**The net spin moments per atom of crystals that contain yttrium as calculated**

I used FLEUR with revPBE to calculate the net spin moments per atom of 6 crystals that contain yttrium. The table collects the results. I had relaxed the crystal structures with PBEsol before these calculations. Unlike the other columns, the mean atomic mass comes from the formula, not from the calculations.

| crystal | net moment per atom (μB) | mean atomic mass (u) |
|---|---|---|
| GdYN2 (P-6m2) | 1.750 | 69 |
| YCo5 (P6/mmm) | 1.160 | 64 |
| YCo4Ni (Cmmm) | 0.989 | 64 |
| YCo3Ni2 (Cmmm) | 0.818 | 64 |
| YCoNi4 (Cmmm) | 0.454 | 64 |
| YNi5 (P6/mmm) | 0.229 | 64 |

In most pairs of crystals, the one with the larger net spin moment per atom also has the higher mean atomic mass. The net spin moment per atom of GdYN2, 1.750 μB, is the largest in the table, and that of YNi5, 0.229 μB, is the smallest.